# Table: mean nearest-neighbour distance and surface energy for films that contain zirconium

Here we have 6 films that contain zirconium. For each one the table gives the mean nearest-neighbour distance and surface energy. These are calculated values, from SevenNet-l3i5+D3(BJ) runs in SevenNet.

| crystal | crystal structure | film | mean nearest-neighbour distance (Å) | surface energy (J/m²) |
|---|---|---|---|---|
| ZrSi3O8(100) | Cmmm | 9.1 Å | 1.776 | 1.4 |
| ZrPtSn(110) | half-Heusler | 6.8 Å | 2.704 | 1.7 |
| ZrZnO3(11-20) | R3c | 10.6 Å | 1.988 | 1.5 |
| ZrO2(001) | rutile | 6.5 Å | 1.976 | 1.6 |
| ZrHfO4(100) | P2_1 | 5.0 Å | 2.010 | 1.7 |
| ZrTiO4(100) | C2 | 7.3 Å | 1.892 | 1.1 |

A rough rule holds in this set. A larger mean nearest-neighbour distance tends to come with a higher surface energy. Treat it as a tendency only. Not every pair follows the trend. For ZrZnO3(11-20) the mean nearest-neighbour distance is 1.988 Å and the surface energy is 1.5 J/m². For ZrO2(001) they are 1.976 Å and 1.6 J/m². So ZrZnO3(11-20) has the larger mean nearest-neighbour distance, but its surface energy is lower. Start with the extremes. ZrPtSn(110) has the largest mean nearest-neighbour distance in the table, at 2.704 Å. ZrSi3O8(100) has the smallest, at 1.776 Å.